Results for crystals that contain lutetium: calculated band gap and formation energy

The table below lists the band gap and formation energy of 15 crystals that contain lutetium, calculated with PBEsol in GPAW. Unlike the other columns, the mean atomic mass is not a result of the calculations but is obtained from the formula of each crystal.

```
crystal,structure,band gap (eV),formation energy (eV/atom),mean atomic mass (u)
LuMgNO,P4/mmm,0.75,-2.222,57.32
LuAl3,P6_3/mmc,0.00,-0.397,63.98
CsLuC2O6,C2/c,4.34,-2.190,42.79
LuCuIN,P3m1,1.16,-0.849,94.86
Lu2Y2S3O3,Pm,2.07,-2.819,67.19
Lu2TaNbO8,P2,3.52,-3.242,62.65
LuMgIn3Tl3,P-4m2,0.00,-0.132,144.61
LuGa5Co,P4/mmm,0.00,-0.491,83.22
Lu2FeRuSi2,P-4m2,0.00,-0.732,93.84
LuScC3N6,Cm,1.93,-0.761,30.91
Lu4Ag2AuRu,R-3m,0.00,-0.497,151.71
LiLu4AlSe8,F-43m,0.53,-1.541,97.54
Lu4AsPSe3,P-6m2,0.00,-1.289,115.85
Lu3YS3O3,Pm,2.07,-2.796,75.80
LuCuPI,P3m1,1.35,-0.618,99.10
```

In the majority of cases, the crystals of higher formation energy are those of smaller band gap. One departure from the trend concerns LuCuPI and Lu4AsPSe3. With -0.618 eV/atom against -1.289 eV/atom, LuCuPI has the higher formation energy, but its band gap (1.35 eV) is larger than that of Lu4AsPSe3 (0.00 eV). Averaged over the 5 crystals that contain oxygen, the band gap is 2.55 eV. The remaining crystals average 0.50 eV.